For 7 crystals of space group Imma we tabulate the Fermi velocity and density of states near the Fermi level. These are computed results, obtained with PBE using CP2K 2026.2. The mean atomic mass in the table is not a calculated result. It follows directly from the chemical formula.

```
crystal  mean Fermi velocity (×10⁵ m/s)  DOS within 0.2 eV of the Fermi level (states/eV per atom)  mean atomic mass (u)
TiMo                                3.3                                                       1.24                 71.91
TiW                                 3.4                                                       1.18                115.85
FeCo                                4.2                                                       0.62                 57.39
AlW                                 5.2                                                       0.57                105.41
TaW                                 5.7                                                       0.69                182.39
NbW                                 6.8                                                       0.60                138.37
NbMo                                7.0                                                       0.60                 94.43
```

The Fermi velocity and the density of states near the Fermi level tend to move in opposite directions: a higher Fermi velocity mostly goes with a lower density of states near the Fermi level. The trend does not hold for NbW and AlW. Although the Fermi velocity of NbW is higher (6.8 ×10⁵ m/s against 5.2 ×10⁵ m/s), its density of states near the Fermi level of 0.60 states/eV per atom is higher than the 0.57 states/eV per atom of AlW. For the density of states near the Fermi level, the extremes are TiMo (1.24 states/eV per atom) and AlW (0.57 states/eV per atom), the former being the highest and the latter the lowest.